Computed surface energy, mean nearest-neighbour distance and minimum direct gap of films that contain sulfur

The table below gives the surface energy, mean nearest-neighbour distance and minimum direct gap of 11 films that contain sulfur, all calculated with PBEsol in VASP.

```
crystal             crystal structure    film  surface energy (J/m²)  mean nearest-neighbour distance (Å)  minimum direct gap (eV)
Mg5TeS4(11-20)                   R-3m   3.8 Å                    0.6                               2.4180                     1.81
Ag2S(100)                        Cmcm   4.6 Å                    0.3                               2.3547                     2.18
GaInTeS2(010)                    Imm2  15.0 Å                    0.4                               2.4045                     1.83
NaYS2(11-20)                     R-3m   7.9 Å                    0.9                               2.6455                     2.39
AgGaS2(110)                     I-42d   4.0 Å                    0.4                               2.2639                     2.71
Zn3Cd2Se2S3(11-20)                R3m   6.0 Å                    0.4                               2.3389                     2.10
SiS2(110)                       I-42d  13.3 Å                    0.7                               2.0998                     2.45
Li2S(110)                antifluorite   8.0 Å                    0.6                               2.3887                     3.57
Pb3SeS2(001)                     Immm  12.7 Å                    0.4                               2.7872                     0.90
Zn3SeS2(11-20)                    R3m   5.8 Å                    0.5                               2.2896                     2.52
MgCd3Se2S2(010)                    Cm  10.5 Å                    0.4                               2.4884                     1.72
```

Of the crystals in the table, Li2S(110) has the largest minimum direct gap, 3.57 eV, and Pb3SeS2(001) the smallest minimum direct gap, 0.90 eV. There is a tendency for the mean nearest-neighbour distance to be smaller in crystals whose minimum direct gap is larger. An exception is NaYS2(11-20): its minimum direct gap is larger than that of GaInTeS2(010) (2.39 eV against 1.83 eV), yet its mean nearest-neighbour distance is larger (2.6455 Å against 2.4045 Å). Split the table by whether the crystals contain selenium: the 4 that do average 1.81 eV in minimum direct gap, the others 2.42 eV.